## Crystals that contain chlorine: calculated elastic constant C33, Debye temperature and mean nearest-neighbour distance

Below are 6 crystals that contain chlorine. Their elastic constant C33, Debye temperature and mean nearest-neighbour distance come from PET-OMat-S calculations carried out in UPET 0.3.1.

| crystal | structure | C33 (GPa) | elastic Debye temperature (K) | mean nearest-neighbour distance (Å) |
|---|---|---|---|---|
| Co2NCl | P3m1 | 150.6 | 332 | 1.9370 |
| CsSnBrCl2 | P4/mmm | 43.9 | 158 | 3.0764 |
| Cs2SnPbCl6 | P4/mmm | 48.8 | 160 | 3.0611 |
| K3BaSe2Cl | P4/mmm | 49.0 | 157 | 3.2328 |
| Cu2NCl | P3m1 | 79.7 | 281 | 2.0066 |
| Sr2SbCl | P3m1 | 37.8 | 142 | 3.0790 |

The mean nearest-neighbour distance and the Debye temperature tend to move in opposite directions: a larger mean nearest-neighbour distance usually means a lower Debye temperature. The tendency does not hold for K3BaSe2Cl and Sr2SbCl. Although K3BaSe2Cl has the larger mean nearest-neighbour distance, 3.2328 Å compared with 3.0790 Å, its Debye temperature of 157 K is higher than the 142 K of Sr2SbCl. Among these crystals, Co2NCl has the smallest mean nearest-neighbour distance, 1.9370 Å, while that of K3BaSe2Cl is largest, 3.2328 Å.